In this experiment 12 crystals that contain oxygen were calculated with EV93 in VASP 6.6.1, and their band gaps are set out below. Geometries were taken from a prior relaxation with PBEsol. Unlike the other quantities, the mean atomic mass requires no calculation beyond the formula.

| crystal | structure | band gap (eV) | mean atomic mass (u) |
|---|---|---|---|
| BaFe3O4 | Cmmm | 0.00 | 46 |
| BaCu3O4 | Cmmm | 0.00 | 49 |
| BaMn3O4 | Cmmm | 0.00 | 46 |
| BaCo3O4 | Cmmm | 0.00 | 47 |
| Ta2O5 | Pmmn | 2.49 | 63 |
| V2ZnO6 | C2 | 2.65 | 29 |
| Gd2O3 | P-3m1 | 3.37 | 72 |
| Na2InH4ClO4 | P4/nmm | 4.02 | 22 |
| Na2GaH4ClO4 | P4/nmm | 4.92 | 18 |
| Na2ScH4ClO4 | P4/nmm | 5.35 | 16 |
| Na2AlH4ClO4 | P4/nmm | 5.38 | 15 |
| Na2BH4ClO4 | P4/nmm | 5.61 | 13 |

Sorting the table by band gap shows the mean atomic mass decreasing for the most part. A departure from this is found for Gd2O3 and BaFe3O4. Although the band gap of Gd2O3 is larger (3.37 eV versus 0.00 eV), its mean atomic mass is higher (72 u versus 46 u). For the 4 crystals that contain barium, the mean band gap comes to 0.00 eV. The remaining crystals average 4.22 eV. Replacing one element by the next member down its group lowers the band gap each time (Na2BH4ClO4 5.61 eV, Na2AlH4ClO4 5.38 eV, Na2GaH4ClO4 4.92 eV, Na2InH4ClO4 4.02 eV).